# The density, minimum optical phonon frequency and maximum zone-centre phonon frequency without LO shift of crystals that contain tantalum from calculation

Each row of the table is one of 8 crystals that contain tantalum. The columns give the density, minimum optical phonon frequency and maximum zone-centre phonon frequency without LO shift. All entries were obtained with MACE-MPA-0 in MACE.

```
crystal,density (g/cm³),min. optical phonon at Γ (cm⁻¹),"max. phonon at Γ, no LO shift (cm⁻¹)"
TiTaAl2 (P4/mmm),7.137,111.80,284.42
Ta2W2CN (P2/m),16.183,73.75,498.06
Ta2Mo3 (Fmmm),12.909,72.53,236.52
KLaTaInO6 (P4mm),6.718,-66.74,762.66
TaAsS4 (Cmmm),4.940,-85.05,361.07
TaBiSb2O10 (Pm),6.237,-104.61,850.61
Ta2Nb3N5 (Immm),10.649,-129.96,523.90
Y2TaNO8 (Cm),5.391,-302.49,1582.05
```

No crystal in the table exceeds the minimum optical phonon frequency of TiTaAl2, which is 111.80 cm⁻¹. None falls below that of Y2TaNO8, which is -302.49 cm⁻¹. The minimum optical phonon frequency and the maximum zone-centre phonon frequency without LO shift tend to move in opposite directions. This holds for most entries. Compare TiTaAl2 with Ta2Mo3. TiTaAl2 has the higher minimum optical phonon frequency of the two, 111.80 cm⁻¹ against 72.53 cm⁻¹. Its maximum zone-centre phonon frequency without LO shift is still higher, 284.42 cm⁻¹ against 236.52 cm⁻¹. This pair is an exception. Taken together, the 3 crystals that contain oxygen average -157.95 cm⁻¹ in minimum optical phonon frequency. The remaining crystals average 8.61 cm⁻¹. Negative entries in the phonon table stand for imaginary frequencies. An imaginary frequency means that the structure is not stable in this form.